Here you will find 11 cobalt-doped crystals, each with its maximum atomic spin moment, change in volume per atom and distance to the site's neighbours as calculated in the unnamed code at the r2SCAN level.

```
crystal    crystal structure                      defect  max. spin moment of an atom (μB)  change in volume (%)  mean distance to neighbours (Å)
CuAu                  P4/mmm  Co-doped, cell of 32 atoms                             2.139                   0.1                            2.748
Sr2TiNbO6             P4/mmm  Co-doped, cell of 40 atoms                             2.380                   0.2                            2.055
BaFeO3              P6_3/mmc  Co-doped, cell of 30 atoms                             3.810                   0.5                            1.913
AlFe3                  Fm-3m  Co-doped, cell of 32 atoms                             2.702                  -0.2                            2.472
MnPt7                  Fm-3m  Co-doped, cell of 32 atoms                             4.285                  -0.4                            2.761
RuSi                   P2_13  Co-doped, cell of 32 atoms                             1.195                  -0.9                            2.654
Fe6Si                   R-3m  Co-doped, cell of 28 atoms                             2.736                  -0.2                            2.446
MgTe                wurtzite  Co-doped, cell of 48 atoms                             2.458                  -0.8                            2.642
Au5Sn                    R32  Co-doped, cell of 24 atoms                             2.099                  -2.0                            2.871
GeTe                     R3m  Co-doped, cell of 32 atoms                             2.344                  -2.4                            2.954
PtMo3                  Pm-3n  Co-doped, cell of 32 atoms                             1.864                  -0.7                            2.734
```

The change in volume per atom mostly falls as the distance to the site's neighbours rises. Co-doped CuAu and Co-doped MgTe go against this: Co-doped CuAu has a distance to the site's neighbours of 2.748 Å and Co-doped MgTe one of 2.642 Å, but the change in volume per atom is 0.1 % for Co-doped CuAu and -0.8 % for Co-doped MgTe, so that of Co-doped CuAu is larger. The largest change in volume per atom belongs to Co-doped BaFeO3, and the smallest to Co-doped GeTe.